# A survey of density, density of states near the Fermi level and mean nearest-neighbour distance in crystals of space group P-4m2

Here we compare 9 crystals of space group P-4m2 in terms of their density, density of states near the Fermi level and mean nearest-neighbour distance. The values were computed with LDA, using SIESTA 5.4.2. The mean atomic mass is included for reference. It comes from the formula, not from the calculations.

| crystal | density (g/cm³) | DOS within 0.2 eV of the Fermi level (states/eV per atom) | mean nearest-neighbour distance (Å) | mean atomic mass (u) |
|---|---|---|---|---|
| TaCo3Ru3Mo | 12.5 | 0.916 | 2.599 | 94.6 |
| Ti2CuSb3 | 7.7 | 0.751 | 2.746 | 87.4 |
| AlSbAs2 | 4.5 | 0.339 | 2.539 | 74.6 |
| Ga4Sb3N | 5.9 | 0.212 | 2.419 | 82.3 |
| In4Sb3N | 6.2 | 0.206 | 2.591 | 104.8 |
| LiAgGeN2 | 6.1 | 0.152 | 2.014 | 43.1 |
| GeSn2C | 6.2 | 0.130 | 2.350 | 80.5 |
| Si7C | 2.5 | 0.051 | 2.205 | 26.1 |
| Ge3Sn | 5.5 | 0.044 | 2.521 | 84.1 |

There is a general tendency for the density to be higher where the mean atomic mass is higher. The tendency breaks down for Ge3Sn and LiAgGeN2: Ge3Sn has the higher mean atomic mass of the two (84.1 u against 43.1 u), yet its density (5.5 g/cm³) is lower than that of LiAgGeN2 (6.1 g/cm³). One might expect the crystal with heavier atoms to be the denser one. For Ge3Sn and LiAgGeN2 this is not so, because the volume per atom of Ge3Sn, 25.498 Å³, is enough above that of LiAgGeN2, 11.697 Å³, to make Ge3Sn the less dense. Of the crystals in the table, TaCo3Ru3Mo has the highest density, at 12.5 g/cm³, and Si7C the lowest, at 2.5 g/cm³.